The mean nearest-neighbour distance and density of crystals that contain nickel

I ran PBEsol calculations in SIESTA for 11 crystals that contain nickel, and the table collects the resulting mean nearest-neighbour distance and density. The mean atomic mass is not a result of the calculations. I read it off the formula.

```
crystal         structure  mean nearest-neighbour distance (Å)  mean atomic mass (u)  density (g/cm³)
YNiBi        half-Heusler                                2.769                 118.9            9.061
NiRh2Te4               Cm                                2.631                 110.7            8.566
CoNiSb6              C2/m                                2.533                 106.0            7.429
Ni3Ag3Sn2            Pmm2                                2.709                  92.1           10.029
Ni2Pt2Si3Ge            Pm                                2.356                  83.1            9.970
Co2NiCu2             Immm                                2.444                  60.7            9.433
LiZn2Ni           Heusler                                2.484                  49.1            6.907
NiSi                 C2/c                                2.341                  43.4            6.493
Ni4P3S5                R3                                2.199                  40.7            4.938
Al3Ni2              P-3m1                                2.426                  39.7            4.844
FeNiB2             P2_1/c                                1.952                  34.0            7.297
```

Ni3Ag3Sn2 has the highest density here (10.029 g/cm³), while Al3Ni2 sits at the other end with 4.844 g/cm³. Crystals with a higher density mostly turn out to have a higher mean atomic mass as well. Ni3Ag3Sn2 and YNiBi break the pattern. With 10.029 g/cm³, Ni3Ag3Sn2 has the higher density (against 9.061 g/cm³ for YNiBi), while its mean atomic mass of 92.1 u is lower than the 118.9 u of YNiBi. Why is YNiBi less dense than Ni3Ag3Sn2 when its atoms weigh more? They are spread out more, at 21.782 Å³ per atom compared with 15.256 Å³. Density is simply the mean atomic mass divided by the volume per atom, and here the volume wins. For CoNiSb6 and FeNiB2, the densities of 7.429 g/cm³ and 7.297 g/cm³ are practically the same, while the mean atomic masses of 106.0 u and 34.0 u differ clearly.